The following values of mean nearest-neighbour distance and density of states near the Fermi level were calculated for 12 crystals of three elements with PBE, using VASP. The mean atomic mass is not a calculated result but follows from the formula.

| crystal | structure | mean atomic mass (u) | mean nearest-neighbour distance (Å) | DOS within 0.2 eV of the Fermi level (states/eV per atom) |
|---|---|---|---|---|
| TiNi4W | F-43m | 77.75 | 2.495 | 1.321 |
| Ti2Nb3Mo3 | Pmm2 | 82.79 | 2.742 | 1.273 |
| TaWC2 | P3m1 | 97.20 | 2.040 | 0.591 |
| CrMoC2 | R-3m | 42.99 | 2.106 | 0.508 |
| LuNbTe2 | P-3m1 | 130.77 | 2.893 | 0.461 |
| ScZr3Si4 | Imm2 | 53.87 | 2.599 | 0.449 |
| AlGaNi2 | P4/mmm | 53.52 | 2.515 | 0.428 |
| Li2MgHg | Heusler | 59.69 | 2.859 | 0.337 |
| MgGa6Pd | P4/mmm | 68.63 | 2.643 | 0.308 |
| Ag3Au3Sn2 | R3m | 143.99 | 2.911 | 0.217 |
| ScVB4 | Pmmm | 23.19 | 1.955 | 0.203 |
| TiAlB4 | Pmmm | 19.68 | 1.949 | 0.155 |

The largest mean nearest-neighbour distance in the table belongs to Ag3Au3Sn2, at 2.911 Å. The smallest mean nearest-neighbour distance belongs to TiAlB4, at 1.949 Å. The mean nearest-neighbour distance is mostly larger where the mean atomic mass is higher, though not in every case. The tendency does not hold for TaWC2 and ScZr3Si4. Although TaWC2 has the higher mean atomic mass, 97.20 u compared with 53.87 u, its mean nearest-neighbour distance of 2.040 Å is smaller than the 2.599 Å of ScZr3Si4.